**Crystals of space group Fm-3m: band gaps**

For 8 crystals of space group Fm-3m we calculated the band gaps with HSE06@PBE in GPAW, and the results are gathered in the table below. Before these calculations, all structures were relaxed with r2SCAN. The mean atomic mass is included for reference and is fixed by the formula, not by any calculation.

| crystal | band gap (eV) | mean atomic mass (u) |
|---|---|---|
| Cs2ZrBr6 | 4.3 | 92.9 |
| K3Bi | 0.7 | 81.6 |
| Cs2ZrF6 | 9.6 | 52.3 |
| K2PtBr6 | 2.1 | 83.6 |
| Cs2ZrCl6 | 5.4 | 63.3 |
| Sr2TaInO6 | 6.0 | 56.7 |
| K2CaMgF6 | 9.0 | 25.7 |
| CaMoPb2O6 | 3.5 | 64.6 |

There is a general tendency for the band gap to be smaller in crystals whose mean atomic mass is higher, with some exceptions. One exception to this is Cs2ZrBr6, which has a higher mean atomic mass than K3Bi (92.9 u against 81.6 u), yet its band gap of 4.3 eV is larger than the 0.7 eV of K3Bi.